Elastic constant C44 and Debye temperature for crystals that contain yttrium

The table lists elastic constant C44 and Debye temperature for 7 crystals that contain yttrium, calculated with MACE-MPA-0 in MACE.

| crystal | C44 (GPa) | elastic Debye temperature (K) |
|---|---|---|
| GdY3Ni4Sb4 (P-43m) | 49.0 | 325.47 |
| YSc3B8 (P6/mmm) | 152.6 | 954.11 |
| Y4InN5 (R-3m) | 88.2 | 539.34 |
| LaYCO (R3m) | 70.2 | 429.48 |
| YMgNO (P4/mmm) | 115.8 | 696.88 |
| YBiTeO2 (I4mm) | 16.2 | 248.22 |
| YPdBi (half-Heusler) | 27.8 | 212.45 |

The table shows a tendency toward a higher elastic constant C44 in crystals with a higher Debye temperature. Compare YBiTeO2 and YPdBi: Debye temperature 248.22 K against 212.45 K, elastic constant C44 16.2 GPa against 27.8 GPa. Here the higher Debye temperature comes with an elastic constant C44 that is lower. Of the crystals listed, YSc3B8 has the highest Debye temperature and YPdBi the lowest.